## Table of density of states near the Fermi level, elastic constant C12 and Young's modulus for crystals that contain mercury

Each of the 11 crystals that contain mercury below is given with its density of states near the Fermi level, elastic constant C12 and Young's modulus. These were calculated with PBE in VASP 6.6.1.

| crystal | structure | DOS within 0.2 eV of the Fermi level (states/eV per atom) | C12 (GPa) | Young's modulus (GPa) |
|---|---|---|---|---|
| HgPd3C | Pm-3m | 0.716 | 133.44 | 70.29 |
| HgRu3C | Pm-3m | 1.267 | 129.83 | 274.21 |
| Fe3HgC | Pm-3m | 1.195 | 120.47 | 141.65 |
| CuHg | CsCl type | 0.269 | 84.98 | 52.61 |
| Ag3Hg | Cu3Au type | 0.288 | 72.98 | 60.09 |
| SrHgN | P4_2/mmc | 0.303 | 62.86 | 53.87 |
| AuHg | NiAs type | 0.240 | 59.05 | 29.52 |
| MnHgS2 | P3m1 | 0.035 | 46.63 | 42.32 |
| CsHgCl3 | cubic perovskite | 0.081 | 19.79 | 27.82 |
| RbHgBr3 | cubic perovskite | 0.144 | 15.89 | 21.35 |
| LiHgO | P4/mmm | 0.212 | 9.37 | 70.24 |

The Young's modulus ranges from 21.35 GPa for RbHgBr3 to 274.21 GPa for HgRu3C. Where the Young's modulus is higher, the density of states near the Fermi level is mostly higher as well. An exception is MnHgS2. It has a higher Young's modulus than RbHgBr3 (42.32 GPa and 21.35 GPa), yet a lower density of states near the Fermi level (0.035 states/eV per atom and 0.144 states/eV per atom).